### Calculated Debye temperature, shear modulus and longitudinal speed of sound for crystals that contain sulfur

The data cover 10 crystals that contain sulfur. For each one the table gives the Debye temperature, shear modulus and longitudinal speed of sound. We calculated them with PET-OMat-S, using UPET 0.3.1.

| crystal | elastic Debye temperature (K) | shear modulus (GPa) | longitudinal speed of sound (km/s) |
|---|---|---|---|
| GeSnSeS (R3m) | 229.78 | 20.9 | 3.488 |
| LiScS2 (R-3m) | 452.47 | 34.5 | 6.125 |
| Hg4TeSeS2 (Pmm2) | 134.42 | 11.4 | 2.791 |
| Mn2TeS (R-3m) | 296.18 | 33.8 | 4.045 |
| WSnS4 (Imma) | 246.21 | 23.2 | 3.549 |
| TiSnS4 (P-4m2) | 308.50 | 25.3 | 4.503 |
| Hg6TeSeS4 (P3m1) | 152.63 | 14.4 | 2.919 |
| CdSnTeS (R3m) | 136.36 | 8.5 | 2.629 |
| HfS2 (Pca2_1) | 311.94 | 43.5 | 4.809 |
| Sn3Se2S (C2/m) | 222.67 | 22.6 | 3.769 |

The table shows a trend. Where the longitudinal speed of sound is higher, the shear modulus is mostly higher. LiScS2 is an exception. Its longitudinal speed of sound is higher than that of HfS2 (6.125 km/s against 4.809 km/s). Yet its shear modulus is lower: 34.5 GPa against 43.5 GPa.